# On the density and volume per atom of crystals that contain zirconium

In this table you will find 15 crystals that contain zirconium. I computed their density and volume per atom with PBEsol, running VASP. The mean atomic mass is taken from the formula, so it is not a calculated result like the rest of the table.

```
crystal      structure  density (g/cm³)  volume per atom (Å³)  mean atomic mass (u)
ZrHfSiSnSe8       Pmmm            5.826                24.900                 87.36
ZrHfAl4O10        Amm2            5.041                11.069                 33.60
Zr2In2CN3       P4/mmm            7.684                12.592                 58.27
ZrHfSe2S2           C2            4.521                30.101                 81.96
ZrHfGe2Se8        C222            5.335                27.151                 87.23
ZrHfPb2O6         Pmm2            9.114                14.213                 78.01
CaZrAu2S4           Pc            6.144                22.078                 81.69
ZrHfMoSi6           P2            6.564                15.015                 59.35
ZrTi2FeNi2      P2_1/m            7.142                13.957                 60.03
Zr2Ge2PbC        I-4m2            6.922                21.868                 91.15
BaZrPCl            R3m            5.016                24.413                 73.74
ZrGe              Cmcm            6.540                20.801                 81.93
Zr3Hf         P6_3/mmc            8.438                22.245                113.04
ZrHfTi3MoN6         Cm            8.044                10.206                 49.44
ZrHf2TiO8           P1            7.832                11.026                 52.01
```

The volume per atom ranges from 10.206 Å³ for ZrHfTi3MoN6 up to 30.101 Å³ for ZrHfSe2S2. If I compare two crystals from the table, the one with the higher mean atomic mass more often than not has the larger volume per atom. I would point to Zr3Hf and ZrHfSe2S2 as a case that goes against this. Although Zr3Hf has the higher mean atomic mass (113.04 u, compared with 81.96 u), its volume per atom (22.245 Å³) is smaller than that of ZrHfSe2S2 (30.101 Å³). I would single out ZrHfSe2S2 and ZrGe: close in mean atomic mass (81.96 u, 81.93 u), clearly apart in volume per atom (30.101 Å³, 20.801 Å³). Of the crystals in the table, 3 contain selenium. Their mean volume per atom is 27.384 Å³, against 16.624 Å³ for the remaining ones.